### Calculated band gap and effective hole mass, crystals that contain germanium

We calculate band gap and effective hole mass for 10 crystals that contain germanium with r2SCAN+rVV10, running VASP, and list the results below. The structures come from an earlier relaxation with r2SCAN+D3(BJ), a different method from the one used here. The column of mean atomic mass comes from the chemical formula alone.

```
crystal            band gap (eV)  hole mass (mₑ)  mean atomic mass (u)
CrGeTe3 (R-3)              0.534           0.413                 101.5
AlGeTe3 (P-31m)            1.348           0.314                  96.5
Ge3As2P (C2/m)             0.647           0.312                  66.5
GeS2 (Ibam)                2.211           1.846                  45.6
Ge3Sb2O9 (P6_3/m)          3.530           1.508                  43.2
SiGeS4 (Pbcm)              2.454           1.634                  38.2
SiGeS4 (Pccm)              2.491           1.751                  38.2
Si3GeS8 (I-42m)            1.599           0.909                  34.4
Al2Ge4O11 (P-1)            2.937           3.215                  30.6
Si3GeO8 (I-42m)            4.527           2.493                  23.7
```

The effective hole mass spans from 0.312 mₑ for Ge3As2P to 3.215 mₑ for Al2Ge4O11. The effective hole mass and the band gap tend to rise together here: a larger effective hole mass usually comes with a larger band gap. GeS2 and Ge3Sb2O9 do not fit the tendency. With the larger effective hole mass (1.846 mₑ against 1.508 mₑ), GeS2 still has the smaller band gap (2.211 eV against 3.530 eV). Among these crystals, 3 contain oxygen. Their effective hole mass averages 2.405 mₑ, while the rest average 1.026 mₑ.